For 10 point defects in crystals that contain germanium, the change in volume per atom, distance to the site's neighbours and density of states near the Fermi level were calculated with r2SCAN using GPAW, and the results are collected in the following table.

\begin{tabular}{lrrrrr}
\hline
crystal & crystal structure & defect & change in volume (\%) & mean distance to neighbours (Å) & DOS within 0.4 eV of the Fermi level (states/eV per atom) \\
\hline
Mo3Ge & Pm-3n & Sn-doped, cell of 32 atoms & 1.3 & 2.8254 & 0.49 \\
Ge & diamond & 12.5\% As & 3.0 & 2.5256 & 0.30 \\
Ta5Ge3 & I4/mcm & 16.7\% As & -0.2 & 2.8009 & 0.41 \\
Si6GeC5 & Pmm2 & 10\% B & 1.8 & 1.9686 & 0.04 \\
PdPt3Si2Ge2 & Pm & 25\% Ga & -0.6 & 2.6534 & 0.23 \\
Ge3Sn & P3m1 & 25\% P & -3.3 & 2.4535 & 0.21 \\
YAl2Ge2 & P-3m1 & Si-doped, cell of 30 atoms & -0.3 & 2.4994 & 0.30 \\
Ti2Si3Ge & C222 & 16.7\% Ga & 2.0 & 2.7146 & 0.42 \\
ZnGeH6 & R-3 & Cu-doped, cell of 32 atoms & -7.0 & 1.6460 & 0.09 \\
Si5Ge2C3 & Cm & Bi-doped, cell of 30 atoms & 2.3 & 2.3772 & 0.13 \\
\hline
\end{tabular}

The change in volume per atom spans from −7.0 % for Cu-doped ZnGeH6 up to 3.0 % for Ge with 12.5% As. As far as this table shows, the density of states near the Fermi level cannot be told from the change in volume per atom.